Crystals of space group Cm: formation energy, net spin moment per atom and volume per atom

For this table we took 6 crystals of space group Cm and ran PBE+U calculations in VASP to get their formation energy, net spin moment per atom and volume per atom. The mean atomic mass in the table was not a calculated result. It followed directly from the formula.

```
crystal      formation energy (eV/atom)  net moment per atom (μB)  mean atomic mass (u)  volume per atom (Å³)
K3Ti7CoO17                        -3.11                      0.00                 27.97                  12.9
CsNiSn3O8                         -1.84                      0.08                 51.98                  14.1
Sr4Mg3NiF16                       -3.84                      0.08                 32.75                  13.9
Mn3Zn5O8                          -1.84                      0.31                 38.73                  13.0
Na8Mn5O10                         -1.73                      0.74                 26.90                  14.3
V6Fe4Cu2O17                       -1.93                      0.76                 32.00                  14.6
```

There was a rough trend: a larger net spin moment per atom tended to come with a larger volume per atom. Take Mn3Zn5O8 and CsNiSn3O8. Mn3Zn5O8 had a larger net spin moment per atom (0.31 μB vs. 0.08 μB) but a smaller volume per atom (13.0 Å³ vs. 14.1 Å³), which went against the trend.